For 7 crystals of three elements, the band gaps were calculated with r2SCAN using Quantum ESPRESSO 7.5. The results are tabulated below. Before these runs, the structures had been relaxed using PBEsol. Mean atomic mass was not a result of the runs. It was worked out from each formula.

```
crystal   structure  mean atomic mass (u)  band gap (eV)
Ca3PH3        Pm-3m                  22.0          2.652
Ti4CN         I-4m2                  36.2          0.000
NaIO3         P2_13                  39.6          4.164
RbNaO        P4/nmm                  41.5          1.313
LaNbO4         P2/c                  49.3          3.867
Cs3RbCl4      Im-3m                  78.2          5.775
TaCo6W       P4/mmm                  89.8          0.000
```

The mean atomic mass and the band gap did not follow each other in any clear way here.